The following table holds calculated values. It gives the volume per atom and formation energy for 10 crystals of space group Amm2. The calculations used PBEsol in SIESTA.

```
crystal,volume per atom (Å³),formation energy (eV/atom)
Ba2CaZr2HfO9,14.29,-3.5642
BaSrTa2O6,13.22,-2.9457
Hf3Ti2NbN6,10.75,-2.0166
Zr2TiNbN2,14.25,-1.4702
LiNbS3,22.49,-0.9529
TaAl2CoNi2,12.59,-0.4401
Ga4As2PN,19.29,-0.2389
ZnCdCu4Ge2Se8,22.38,-0.2381
ZnCoCu4Pb2Se8,23.57,-0.1492
Cs4Ba5Na3,59.55,0.0970
```

In most cases, the crystal with the larger volume per atom also has the higher formation energy. Compare Ba2CaZr2HfO9 with TaAl2CoNi2. The volume per atom is larger for Ba2CaZr2HfO9 (14.29 Å³ against 12.59 Å³). The formation energy is lower for Ba2CaZr2HfO9 (−3.5642 eV/atom against −0.4401 eV/atom). This runs against the tendency. The largest volume per atom belongs to Cs4Ba5Na3. The smallest volume per atom belongs to Hf3Ti2NbN6.